Calculated ionisation energy and band gap of films that contain aluminium

Table entries give the ionisation energy and band gap for 16 films that contain aluminium. These values come from PBEsol+D3 calculations carried out in SIESTA 5.4.2. Before these calculations, all structures were relaxed with PBE.

```
crystal           crystal structure    film  ionisation energy (eV)  band gap (eV)
AlGa4Sb5(11-20)                 R3m   8.8 Å                   4.540            0.7
GaAlSb2(11-20)                  R3m  11.0 Å                   4.593            0.6
Al2InSb3(11-20)                P3m1   9.0 Å                   4.700            0.8
AlSb(110)               zinc blende  11.0 Å                   4.725            0.5
InAlN2(11-20)                  P3m1   5.0 Å                   5.062            0.7
AlGa2SbAs2(010)                  Cm   4.2 Å                   5.136            1.5
AlInAsP(11-20)                  R3m   6.2 Å                   5.157            0.5
AlGa2AsP2(11-20)               P3m1   7.9 Å                   5.294            1.2
AlAs(110)               zinc blende   8.1 Å                   5.320            1.1
AlIn2As2P(11-20)               P3m1   4.2 Å                   5.386            1.8
AlIn2P3(11-20)                 P3m1   4.1 Å                   5.600            2.0
AlN(110)                zinc blende   6.2 Å                   5.795            2.5
AlGa5N6(10-10)                 P31m  14.4 Å                   5.880            2.0
LaAlO3(100)                  I4/mcm   8.1 Å                   6.114            3.7
AlGaO3(11-20)                   R3c   4.9 Å                   6.802            1.9
Al2O3(100)                     C2/m  11.6 Å                   7.060            4.1
```

A larger band gap usually goes together with a higher ionisation energy in this table. Al2InSb3(11-20) and AlInAsP(11-20) run against this tendency. Al2InSb3(11-20) has the larger band gap (0.8 eV against 0.5 eV), yet its ionisation energy is lower (4.700 eV against 5.157 eV). A mean band gap of 3.2 eV is found for the 3 crystals that contain oxygen. The rest of the table gives a mean of 1.2 eV.